### Band gaps across a set of crystals that contain indium

The following table summarises calculated band gaps for 10 crystals that contain indium, obtained with HSE06 in VASP. Structural relaxation had been carried out with r2SCAN before the properties were calculated. The mean atomic mass given in the table is not a calculated result but follows directly from the chemical formula.

| crystal | band gap (eV) | mean atomic mass (u) |
|---|---|---|
| V2GaInO8 (P-1) | 3.30 | 34.53 |
| GaInTeS2 (Imm2) | 2.70 | 75.25 |
| Al3InAs4 (I-42m) | 2.16 | 61.93 |
| YScIn2N4 (P3m1) | 1.80 | 52.44 |
| Al2In6AsP7 (P3m1) | 1.80 | 64.66 |
| In4SbP3 (P-43m) | 0.68 | 84.25 |
| InS (I4/mmm) | 0.53 | 73.44 |
| In3Tl5C6 (Pm) | 0.00 | 102.74 |
| In2NiAgAu (P3m1) | 0.00 | 118.63 |
| Y2Sc2AlInSb6 (P2/m) | 0.00 | 95.01 |

On the whole, the mean atomic mass runs against the band gap, with crystals of larger band gap mostly showing a lower mean atomic mass. The trend does not hold for every pair. For GaInTeS2 the band gap is 2.70 eV, larger than the 1.80 eV of YScIn2N4, but the mean atomic mass of GaInTeS2 is 75.25 u, which is higher than the 52.44 u found for YScIn2N4.